## Computed values of gap between filled and empty levels and maximum atomic spin moment for point defects in crystals that contain magnesium

Using r2SCAN in the unnamed plane-wave code, the gap between filled and empty levels and maximum atomic spin moment were calculated for 10 point defects in crystals that contain magnesium, and these values make up the table below.

| crystal | crystal structure | defect | gap between filled and empty levels (eV) | max. spin moment of an atom (μB) |
|---|---|---|---|---|
| MgSe | zinc blende | far pair of Mn dopants, cell of 54 atoms | 2.8 | 4.47 |
| MgVO2 | C2/m | Sr-doped, cell of 32 atoms | 1.3 | 2.33 |
| Mg3ZnO4 | Pm-3m | Cu-doped, cell of 32 atoms | 0.8 | 0.69 |
| Mg2Al3GaO8 | R-3m | Al vacancy, cell of 27 atoms | 0.0 | 0.49 |
| Mg2InAgS4 | I-42m | 12.5% Bi | 0.2 | 0.31 |
| MgZnO2 | P-4m2 | Mg vacancy, cell of 31 atoms | 0.0 | 0.31 |
| MgAlInO4 | R3m | Hg-doped, cell of 28 atoms | 0.0 | 0.22 |
| Mg2GeO4 | spinel | Bi-doped, cell of 56 atoms | 0.6 | 0.18 |
| MgGeP2 | I-42d | 10% Ag | 0.0 | 0.12 |
| Mg2SiSnO6 | R3 | Ga-doped, cell of 40 atoms | 0.0 | 0.11 |

Of all the crystals in the table, MgSe (far pair of Mn dopants) has the largest maximum atomic spin moment at 4.47 μB, while Ga-doped Mg2SiSnO6 has the smallest maximum atomic spin moment at 0.11 μB. There is a tendency in the table for a larger gap between filled and empty levels to go together with a larger maximum atomic spin moment, even if not every crystal fits it. An example that breaks the trend is Bi-doped Mg2GeO4, whose gap between filled and empty levels of 0.6 eV is larger than the 0.0 eV of the Al vacancy in Mg2Al3GaO8, but whose maximum atomic spin moment of 0.18 μB is smaller than the 0.49 μB of the Al vacancy in Mg2Al3GaO8.